This report covers 8 crystals that contain caesium. Their density, formation energy and mean nearest-neighbour distance were obtained from PET-MAD-S 1.6+D3(BJ) calculations carried out with UPET.

<table>
<tr><th>crystal</th><th>density (g/cm³)</th><th>formation energy (eV/atom)</th><th>mean nearest-neighbour distance (Å)</th></tr>
<tr><td>Cs3CdPb2F9 (P-3m1)</td><td>5.904</td><td>-2.755</td><td>2.49</td></tr>
<tr><td>CsBrF (I4/mmm)</td><td>4.220</td><td>-2.114</td><td>2.59</td></tr>
<tr><td>CsRbSnCl6 (F-43m)</td><td>3.462</td><td>-1.852</td><td>2.71</td></tr>
<tr><td>Cs2HgS2 (Pbam)</td><td>4.839</td><td>-1.099</td><td>2.81</td></tr>
<tr><td>CsKAgSbCl6 (F-43m)</td><td>3.445</td><td>-1.520</td><td>2.86</td></tr>
<tr><td>CsCdBr3 (P6_3/mmc)</td><td>4.759</td><td>-1.680</td><td>2.99</td></tr>
<tr><td>Cs2HgTe2 (Pbam)</td><td>5.046</td><td>-0.943</td><td>3.11</td></tr>
<tr><td>CsHgSb (P6_3/mmc)</td><td>6.346</td><td>-0.470</td><td>3.21</td></tr>
</table>

The highest formation energy belongs to CsHgSb (-0.470 eV/atom), the lowest formation energy to Cs3CdPb2F9 (-2.755 eV/atom). The mean nearest-neighbour distance and the formation energy broadly move together here. Where the mean nearest-neighbour distance is larger, the formation energy is mostly higher too. The tendency does not hold for CsCdBr3 and Cs2HgS2. The mean nearest-neighbour distance of CsCdBr3 is larger, 2.99 Å compared with 2.81 Å, but its formation energy, -1.680 eV/atom, is lower than that of Cs2HgS2, -1.099 eV/atom. If we split the table into the 3 crystals that contain mercury and the rest, the mean formation energy comes out at -0.837 eV/atom and -1.984 eV/atom respectively.